Calculated with PBE in CP2K 2026.2, the density, formation energy and volume per atom of 11 crystals that contain silicon are summarized in the following table. Mean atomic masses were taken from the formulas and are not results of the calculations.

| crystal | density (g/cm³) | formation energy (eV/atom) | volume per atom (Å³) | mean atomic mass (u) |
|---|---|---|---|---|
| Pd5PtSi3 (Amm2) | 10.2 | -0.6581 | 14.625 | 90.2 |
| PdPtSi2 (Pmn2_1) | 9.7 | -0.5807 | 15.269 | 89.4 |
| ZrTaSiGe (Pmm2) | 8.7 | -0.3340 | 17.729 | 93.2 |
| Ti2SiGe (P4/mmm) | 5.3 | -0.4766 | 15.322 | 49.1 |
| ZrTi6TaSi8 (Pmm2) | 5.3 | -0.4750 | 15.299 | 49.0 |
| Ti2Si3Ge (Amm2) | 4.7 | -0.3259 | 14.856 | 42.1 |
| GeSiC2 (P3m1) | 4.5 | 0.1005 | 11.391 | 31.2 |
| Li18Si3Pb5 (P3m1) | 4.3 | -0.2422 | 18.487 | 47.9 |
| Si7Ge2Pb (R3m) | 4.0 | 0.1602 | 22.858 | 54.9 |
| NbSi4C5 (P3m1) | 3.9 | -0.0842 | 11.290 | 26.5 |
| Si9Ge7 (P3m1) | 3.6 | 0.0388 | 21.854 | 47.6 |

The formation energy ranges from -0.6581 eV/atom for Pd5PtSi3 to 0.1602 eV/atom for Si7Ge2Pb. Across the table, formation energy and density broadly move in opposite directions. Exceptions do occur. GeSiC2 has a higher formation energy than NbSi4C5 (0.1005 eV/atom against -0.0842 eV/atom), yet its density is higher (4.5 g/cm³ against 3.9 g/cm³). Likewise, Si7Ge2Pb shows a higher formation energy than Si9Ge7 (0.1602 eV/atom and 0.0388 eV/atom, respectively) but a density that is higher (4.0 g/cm³ against 3.6 g/cm³).